**Maximum atomic spin moment and defect formation energy across a set of point defects in crystals that contain arsenic**

The table below lists the calculated maximum atomic spin moment and defect formation energy of 7 point defects in crystals that contain arsenic, obtained with PBEsol in the unnamed code.

<table>
<tr><th>crystal</th><th>crystal structure</th><th>defect</th><th>max. spin moment of an atom (μB)</th><th>defect formation energy (eV)</th></tr>
<tr><td>CaFe2As2</td><td>I4/mmm</td><td>As interstitial, cell of 26 atoms</td><td>0.23</td><td>4.458</td></tr>
<tr><td>LaCrAsS</td><td>P4/nmm</td><td>Cr-on-As antisite, cell of 32 atoms</td><td>2.84</td><td>3.982</td></tr>
<tr><td>Al4As3P</td><td>Amm2</td><td>P interstitial, cell of 65 atoms</td><td>0.11</td><td>2.665</td></tr>
<tr><td>CeAs</td><td>rock salt</td><td>Ce vacancy, cell of 31 atoms</td><td>0.49</td><td>1.895</td></tr>
<tr><td>EuIn2As2</td><td>P6_3/mmc</td><td>In interstitial, cell of 31 atoms</td><td>6.74</td><td>1.571</td></tr>
<tr><td>LiMnAs</td><td>P4/nmm</td><td>Mn vacancy, cell of 23 atoms</td><td>3.35</td><td>1.125</td></tr>
<tr><td>Ga3AsN2</td><td>Cmc2_1</td><td>F interstitial, cell of 37 atoms</td><td>0.21</td><td>-0.940</td></tr>
</table>

The highest defect formation energy in the table belongs to the As interstitial in CaFe2As2 (4.458 eV), and the lowest to the F interstitial in Ga3AsN2 (-0.940 eV). For these crystals, the defect formation energy and the maximum atomic spin moment appear to vary independently of each other.

The defects are neutral, and their energies refer to atoms exchanged with the pure elements.